Below are the Poisson's ratio and estimated Vickers hardness of 11 crystals that contain phosphorus. All values were calculated with MACE-MPA-0 using MACE.

| crystal | Poisson's ratio | estimated Vickers hardness (GPa) |
|---|---|---|
| B4As3P (P-43m) | 0.293 | 13 |
| AlB2AsP2 (P3m1) | 0.283 | 8 |
| Al4GaP5 (I-4m2) | 0.296 | 7 |
| Al3GaIn2P6 (P31m) | 0.301 | 6 |
| Al2GaSbP2 (P3m1) | 0.299 | 5 |
| AlGaInAsP2 (Cm) | 0.299 | 5 |
| GaIn3P4 (P-43m) | 0.306 | 5 |
| AlBSbP (I2_12_12_1) | 0.332 | 5 |
| AlIn4AsP4 (Imm2) | 0.313 | 5 |
| GaIn3As3P (Amm2) | 0.317 | 4 |
| In4SbP2N (R3m) | 0.358 | 3 |

Where the estimated Vickers hardness is higher, the Poisson's ratio is usually lower. A case that breaks the pattern is Al3GaIn2P6 next to Al2GaSbP2. Its estimated Vickers hardness is higher, 6 GPa compared with 5 GPa, and still its Poisson's ratio is higher, 0.301 compared with 0.299.